The band gaps of crystals of three elements

Using VASP 6.6.1 at the HSEsol level, we have calculated the band gaps of 14 crystals of three elements, and the table below sets them side by side. The geometries entering these calculations come from a prior relaxation with r2SCAN. Unlike the other columns, the mean atomic mass is not calculated but simply read off from the formula.

| crystal | band gap (eV) | mean atomic mass (u) |
|---|---|---|
| CaSnO3 (R-3) | 4.68 | 41.4 |
| HfTiO4 (I4_1md) | 3.87 | 48.4 |
| HfTiO4 (I-4m2) | 3.73 | 48.4 |
| BiVO4 (I4_1/amd) | 3.68 | 54.0 |
| LiInO2 (P6_3/mmc) | 3.24 | 38.4 |
| YGa2N3 (C2/c) | 2.73 | 45.1 |
| CoAsS (Pca2_1) | 1.68 | 55.3 |
| ZnCd5Te6 (P31m) | 1.43 | 116.1 |
| AlIn2As3 (P3m1) | 0.87 | 80.2 |
| Si6Ge5C (Cm) | 0.65 | 45.3 |
| Hf2SiN4 (spinel) | 0.00 | 63.0 |
| MgCd7Si4 (P-43m) | 0.00 | 77.0 |
| Hg5Se2S3 (R3m) | 0.00 | 125.7 |
| Cd3SeO2 (P-3m1) | 0.00 | 74.7 |

If we separate out the 6 crystals that contain oxygen, their mean band gap comes to 3.20 eV, compared with 0.92 eV for the others. The table suggests that the mean atomic mass generally runs against the band gap: crystals whose band gap is larger mostly have a mean atomic mass that is lower. ZnCd5Te6 is one case that doesn't fit. Its band gap of 1.43 eV is larger than the 0.00 eV of Hf2SiN4. Its mean atomic mass of 116.1 u is higher than the 63.0 u of Hf2SiN4. Another case of this kind is HfTiO4 (I4_1md) set beside LiInO2: the band gap of HfTiO4 (I4_1md) is larger (3.87 eV versus 3.24 eV), whereas its mean atomic mass is higher, 48.4 u against 38.4 u for LiInO2.